# A table of distance to the site's neighbours, gap between filled and empty levels and change in volume per atom for point defects in crystals that contain fluorine

Below are the distance to the site's neighbours, gap between filled and empty levels and change in volume per atom of 16 point defects in crystals that contain fluorine. None of these numbers comes from experiment. They were all calculated in Quantum ESPRESSO at the PBEsol level.

| crystal | crystal structure | defect | mean distance to neighbours (Å) | gap between filled and empty levels (eV) | change in volume (%) |
|---|---|---|---|---|---|
| LiCd5O3F5 | R3m | In-doped, cell of 28 atoms | 2.0743 | 0.00 | −0.77 |
| Na6S2ClO8F | Fm-3m | Pb-doped, cell of 36 atoms | 2.6437 | 0.00 | 2.82 |
| TlAgGeF6 | F-43m | B-doped, cell of 36 atoms | 1.6434 | 0.00 | −5.67 |
| KNaMg2F6 | P4/mmm | 16.7% O | 2.0274 | 0.00 | 2.16 |
| SrCaF4 | R-3m | In-doped, −1.5% biaxial strain in the (0001) plane, cell of 24 atoms | 2.4194 | 0.13 | 1.07 |
| InF3 | R-3c | Pb-doped, cell of 32 atoms | 2.2197 | 0.15 | 2.38 |
| PbClF | P4/nmm | S-doped, cell of 24 atoms | 3.2611 | 0.17 | −0.20 |
| Rb2KAlF6 | Fm-3m | Hg-doped, cell of 40 atoms | 2.5133 | 0.34 | 0.66 |
| Cs4IClF2 | P4/m | Te-doped, cell of 32 atoms | 3.7734 | 0.35 | 3.97 |
| SrCa3F8 | Pm-3m | 6.25% O | 2.6208 | 0.61 | 0.49 |
| Cs2TiF6 | P-3m1 | 5.56% O | 1.9048 | 0.83 | 0.53 |
| BeF2 | P6_222 | Sb-doped, cell of 27 atoms | 2.2102 | 1.15 | 3.39 |
| CsRbNiF6 | F-43m | K-doped, cell of 36 atoms | 3.0473 | 1.76 | −0.74 |
| KBiF6 | P4_2/mcm | Sb-doped, cell of 32 atoms | 1.9112 | 2.98 | −1.18 |
| PbF2 | fluorite | Cl-doped, cell of 24 atoms | 2.7374 | 4.02 | 4.65 |
| Rb2SiF6 | Fm-3m | H-doped, cell of 36 atoms | 1.5394 | 6.02 | −0.23 |

The mean gap between filled and empty levels is 2.71 eV for the 3 crystals that contain rubidium. It is 0.80 eV for the others in the table. Now compare change in volume per atom and gap between filled and empty levels. In this table there is no clear relation between them.